The following table gathers 10 crystals that contain gallium, together with their volume per atom and density as calculated at the MACE-MPA-0 level in MACE 0.3.16.

| crystal | volume per atom (Å³) | density (g/cm³) |
|---|---|---|
| Al4GaBN6 (Cm) | 10.007 | 3.768 |
| NbAl2Ga (I-4m2) | 15.458 | 5.817 |
| LiGaTe2 (R3m) | 30.489 | 4.519 |
| Al8Ga2Sb5AsP4 (C2) | 25.142 | 3.840 |
| Ga2CdSnO6 (P-6m2) | 13.313 | 5.819 |
| GaIn4Sb4N (Cm) | 29.582 | 5.782 |
| LaGa2FeO6 (I-42m) | 11.347 | 6.296 |
| LiGaO2 (P3m1) | 11.201 | 4.027 |
| GaAgO2 (R3m) | 12.191 | 7.137 |
| AlGa4InAs6 (Cm) | 24.583 | 4.899 |

If you compare the volume per atom with the density, you will not find a consistent pattern in this table. The density of a crystal follows directly from two numbers: the mean atomic mass and the volume per atom. Their quotient, taken in u per Å³ and multiplied by 1.6605, is the density in g/cm³.